The table lists the elastic constant C33, minimum optical phonon frequency and transverse speed of sound of 12 crystals of space group P4/mmm, calculated with PBEsol in CP2K.

```
crystal	C33 (GPa)	min. optical phonon at Γ (cm⁻¹)	transverse speed of sound (km/s)
HfTiC2	550	228.1	4.50
NbCo2Ru	406	163.1	3.67
ScAlSb2	116	-77.0	2.13
Al2CoRu	335	183.4	4.03
CuGeTeSe	125	-149.1	2.30
ScAlAs2	166	-46.5	3.05
NiIrSi4	244	125.2	2.79
MnPt	253	188.6	2.35
YInN2	297	113.7	3.88
ScAlP2	197	70.5	4.28
TaCo2Ir	444	129.1	3.22
Ba2ZrSnO6	281	88.8	3.83
```

The transverse speed of sound is highest for HfTiC2, with 4.50 km/s, and lowest for ScAlSb2, with 2.13 km/s. On the whole, the transverse speed of sound increases with the elastic constant C33, though the trend admits exceptions.

TaCo2Ir has a higher elastic constant C33 than ScAlP2 (444 GPa against 197 GPa), yet its transverse speed of sound is lower, at 3.22 km/s against 4.28 km/s. Replacing one element by the heavier members of its group lowers the transverse speed of sound at every step: ScAlP2 4.28 km/s, ScAlAs2 3.05 km/s, ScAlSb2 2.13 km/s. In the table, negative phonon frequencies denote imaginary frequencies, which indicate that the structure is not stable in this form.